Calculated lattice parameter a, formation energy and density for crystals with the rock-salt structure

We ran SCAN calculations in VASP for 10 crystals with the rock-salt structure, and the table gives their lattice parameter a, formation energy and density. Unlike the other columns, the mean atomic mass comes from the formula and was not calculated.

| crystal | a (Å) | formation energy (eV/atom) | density (g/cm³) | mean atomic mass (u) |
|---|---|---|---|---|
| NbC | 4.474 | -0.555 | 7.78 | 52.5 |
| InTe | 6.217 | -0.329 | 6.70 | 121.2 |
| InSe | 5.859 | -0.493 | 6.40 | 96.9 |
| YSe | 5.750 | -1.984 | 5.87 | 83.9 |
| InS | 5.624 | -0.517 | 5.49 | 73.4 |
| SrO | 5.158 | -3.046 | 5.01 | 51.8 |
| TiC | 4.323 | -1.032 | 4.92 | 29.9 |
| GeS | 5.394 | -0.210 | 4.43 | 52.3 |
| AlP | 5.032 | -0.387 | 3.02 | 29.0 |
| MgS | 5.185 | -1.695 | 2.69 | 28.2 |

The mean atomic mass and the lattice parameter a tend to rise together: a higher mean atomic mass usually comes with a larger lattice parameter a. An exception appears with NbC (mean atomic mass 52.5 u, lattice parameter a 4.474 Å) and MgS (mean atomic mass 28.2 u, lattice parameter a 5.185 Å): the crystal with the higher mean atomic mass, NbC, has the smaller lattice parameter a.

NbC and GeS have nearly the same mean atomic mass (52.5 u and 52.3 u) but clearly different lattice parameters a: 4.474 Å and 5.394 Å. The lattice parameter a grows steadily along InS 5.624 Å, InSe 5.859 Å, InTe 6.217 Å, where a single element is replaced by the next one down its group.